The table below lists 6 crystals of space group Cmm2 that contain tin with their lattice parameter b and lattice parameter a. All of these values come from GFN1-xTB calculations run in tblite.

```json
[
  {"crystal": "Si21Ge2Sn", "b (Å)": 11.8825, "a (Å)": 9.7052},
  {"crystal": "Si4GeSn3", "b (Å)": 8.4375, "a (Å)": 8.2574},
  {"crystal": "Si5Sn3", "b (Å)": 8.2013, "a (Å)": 8.0148},
  {"crystal": "Si5Sn2Pb", "b (Å)": 8.3330, "a (Å)": 7.9888},
  {"crystal": "Si5GeSn2", "b (Å)": 8.1498, "a (Å)": 7.9183},
  {"crystal": "Si3Ge2SnC2", "b (Å)": 8.0734, "a (Å)": 6.1899}
]
```

If you scan the lattice parameter b column, the top value belongs to Si21Ge2Sn with 11.8825 Å and the bottom value to Si3Ge2SnC2 with 8.0734 Å. In general, a larger lattice parameter b comes with a larger lattice parameter a in this table, with some exceptions. Not every pair fits. For Si5Sn2Pb the lattice parameter b is 8.3330 Å and for Si5Sn3 it is 8.2013 Å, so Si5Sn2Pb is ahead there. Its lattice parameter a, however, is smaller: 7.9888 Å for Si5Sn2Pb, 8.0148 Å for Si5Sn3. For Si5GeSn2 and Si3Ge2SnC2 the lattice parameter b is almost equal, 8.1498 Å versus 8.0734 Å. The lattice parameter a is not: 7.9183 Å versus 6.1899 Å.